Values of electron affinity, band gap and surface energy calculated for films with (100) faces that contain selenium

The 16 films with (100) faces that contain selenium in the table were treated with PBEsol in GPAW, and their electron affinity, band gap and surface energy are given as calculated.

```
crystal	crystal structure	film	electron affinity (eV)	band gap (eV)	surface energy (J/m²)
ZnTl2GeSe4(100)	I-42m	7.9 Å	4.852	0.8	0.255
TeSe(100)	C2	22.3 Å	4.848	0.3	0.513
ZnHgSe2(100)	Pna2_1	14.3 Å	4.746	0.7	0.258
PtGeSe(100)	Pca2_1	6.0 Å	4.673	0.9	0.702
InAgSe2(100)	P4/nmm	7.9 Å	4.537	0.2	0.433
Bi2Se2O(100)	P4/nmm	8.1 Å	4.490	0.8	0.380
Ga2SeS(100)	Pmn2_1	7.5 Å	4.450	1.3	0.550
Cd2Hg3Te4Se(100)	Imm2	9.1 Å	4.235	0.9	0.216
Te2Se(100)	C2	10.8 Å	4.165	0.6	0.223
Pb2SeS(100)	Pmn2_1	6.4 Å	3.996	0.5	0.508
Cd3Te2Se(100)	I-4m2	6.7 Å	3.953	1.3	0.314
SnPb2Se3(100)	I4/mmm	8.6 Å	3.899	0.6	0.299
Pb6SeS5(100)	C2/m	12.6 Å	3.616	0.9	0.401
SnPb2TeSe2(100)	Imm2	4.4 Å	3.612	0.9	0.240
Zn2SeS(100)	Pmn2_1	7.8 Å	3.587	2.4	0.401
RbLiSe(100)	P4/nmm	20.5 Å	1.823	2.2	0.380
```

The lowest surface energy, 0.216 J/m², belongs to Cd2Hg3Te4Se(100), and the highest, 0.702 J/m², to PtGeSe(100). Knowing the surface energy of a crystal in this set says little about its electron affinity.